### Crystals of space group P4/mmm compared by elastic constant C11, density of states near the Fermi level and Young's modulus

Below are calculated values of elastic constant C11, density of states near the Fermi level and Young's modulus for 6 crystals of space group P4/mmm. The calculations used r2SCAN in GPAW 26.7.0.

```
crystal  C11 (GPa)  DOS within 0.2 eV of the Fermi level (states/eV per atom)  Young's modulus (GPa)
NaPb            57                                                        0.4                  39.21
LiSb           132                                                        0.3                  44.14
MnIn2          107                                                        0.5                  82.28
MnAl2          222                                                        0.4                 169.11
TaNbSi2        258                                                        0.6                 192.68
CoRu2W         473                                                        0.8                 430.22
```

The density of states near the Fermi level is highest for CoRu2W, with 0.8 states/eV per atom. It is lowest for LiSb, with 0.3 states/eV per atom. A higher density of states near the Fermi level usually goes with a higher Young's modulus here. This is a tendency, not a strict rule. NaPb and LiSb do not fit the tendency. The density of states near the Fermi level is 0.4 states/eV per atom for NaPb and 0.3 states/eV per atom for LiSb. The Young's modulus is 39.21 GPa for NaPb and 44.14 GPa for LiSb, so the Young's modulus of NaPb is lower.